Density and mean nearest-neighbour distance for a set of crystals of space group P6_3/mmc

Calculated values of density and mean nearest-neighbour distance are reported here for 7 crystals of space group P6_3/mmc. All calculations used r2SCAN+rVV10 as implemented in the unnamed code.

| crystal | density (g/cm³) | mean nearest-neighbour distance (Å) |
|---|---|---|
| MoTe2 | 7.569 | 2.7207 |
| ScIn3C3 | 6.588 | 2.2716 |
| ScGa3C3 | 5.741 | 2.0838 |
| ScTl3C3 | 9.806 | 2.3412 |
| ScAl3C3 | 3.330 | 2.0587 |
| BN | 2.333 | 1.4437 |
| TaNi3 | 12.490 | 2.4917 |

The density ranges from 2.333 g/cm³ for BN to 12.490 g/cm³ for TaNi3. Where the density is higher, the mean nearest-neighbour distance is usually larger too. Compared with MoTe2, ScTl3C3 has a higher density (9.806 g/cm³ against 7.569 g/cm³) but a smaller mean nearest-neighbour distance (2.3412 Å against 2.7207 Å), contrary to the tendency.